**Crystals that contain iron: formation energy and maximum atomic spin moment**

For 9 crystals that contain iron I computed the formation energy and maximum atomic spin moment with PBE in VASP, and the results are collected in the table below. Keep in mind that this kind of calculation says nothing about whether every one of these crystals can be made. Some are known only on paper.

```
crystal     structure  formation energy (eV/atom)  max. spin moment of an atom (μB)
Fe4BiP           P4mm                       0.142                               2.5
LuFeB4           Pbam                      −0.662                               0.0
La2FeCoO6       Fm-3m                      −2.330                               3.6
FeCoNi2B4          Cm                      −0.320                               1.2
BiFeO3           P4mm                      −1.185                               3.9
V3MnFeGe3       P-31m                      −0.218                               2.1
FeSi3Ge          Pnma                       0.138                               0.3
Ti2FeRh5B2     P4/mbm                      −0.573                               3.1
MnFeCoSn2        Pbcm                       0.181                               3.6
```

Of all the entries, BiFeO3 shows the largest maximum atomic spin moment (3.9 μB) and LuFeB4 the smallest (0.0 μB). Comparing the maximum atomic spin moment with the formation energy row by row, no consistent pattern shows up.